**Calculated density of states near the Fermi level, density and mean nearest-neighbour distance for crystals of space group Amm2**

The table below lists 11 crystals of space group Amm2 with their density of states near the Fermi level, density and mean nearest-neighbour distance, all of them calculated with LDA in VASP.

| crystal | DOS within 0.2 eV of the Fermi level (states/eV per atom) | density (g/cm³) | mean nearest-neighbour distance (Å) |
|---|---|---|---|
| Ta2MoCN2 | 0.2 | 12.47 | 2.04 |
| Co2Ru | 1.3 | 11.04 | 2.45 |
| Ta2WCN2 | 0.1 | 14.62 | 2.05 |
| ZrTiTa2Si2 | 0.9 | 9.51 | 2.59 |
| CuPt | 0.8 | 15.53 | 2.53 |
| ZrTiSi4 | 0.2 | 4.67 | 2.51 |
| TiTaSi4 | 0.4 | 6.72 | 2.49 |
| Mg3Hf3Tl2 | 0.6 | 10.24 | 2.95 |
| TiWO5 | 0.1 | 5.83 | 1.87 |
| In4Sb3N | 0.3 | 6.22 | 2.47 |
| ZrSiGe2 | 0.4 | 5.53 | 2.49 |

Of all the crystals here, the density is highest for CuPt (15.53 g/cm³) and lowest for ZrTiSi4 (4.67 g/cm³). If you try to line up the densities against the densities of states near the Fermi level, no clear pattern comes out for these crystals. The mean density is 6.61 g/cm³ for the 4 crystals that contain silicon and 10.85 g/cm³ for all the rest.

These calculations don't tell us whether all of these crystals can actually be made, and some of them exist only on paper.